The rows hold 9 crystals that contain cobalt. Their densities of states near the Fermi level are calculated values, obtained with PBEsol in FLEUR. r2SCAN was used for the relaxation that preceded these calculations. Mean atomic masses follow from the formulas. They are not results of the calculations.

| crystal | structure | DOS within 0.2 eV of the Fermi level (states/eV per atom) | mean atomic mass (u) |
|---|---|---|---|
| CoNiO2 | R-3m | 0.554 | 37.41 |
| TiAl4Co2 | Cm | 0.633 | 39.09 |
| GaCo | CsCl type | 0.710 | 64.33 |
| TiCoSi | P-62m | 0.716 | 44.96 |
| FeCoPdPt | Pmmm | 0.820 | 104.07 |
| Ti3CoPd2Ge3 | Amm2 | 0.822 | 70.36 |
| TaVCo6 | P-6m2 | 0.921 | 73.19 |
| Ti4Co4NiRu | P4/mmm | 0.969 | 58.70 |
| Nb5Co4W | P4/mmm | 1.122 | 88.41 |

- Density of states near the Fermi level and mean atomic mass go together, as a rule. A higher density of states near the Fermi level mostly comes with a higher mean atomic mass.
- One exception is Ti4Co4NiRu. Its density of states near the Fermi level is higher than that of FeCoPdPt, 0.969 states/eV per atom against 0.820 states/eV per atom. Yet its mean atomic mass is lower, 58.70 u against 104.07 u.
- FeCoPdPt and Ti3CoPd2Ge3 have nearly the same density of states near the Fermi level, 0.820 states/eV per atom and 0.822 states/eV per atom. Their mean atomic mass differs clearly, 104.07 u against 70.36 u.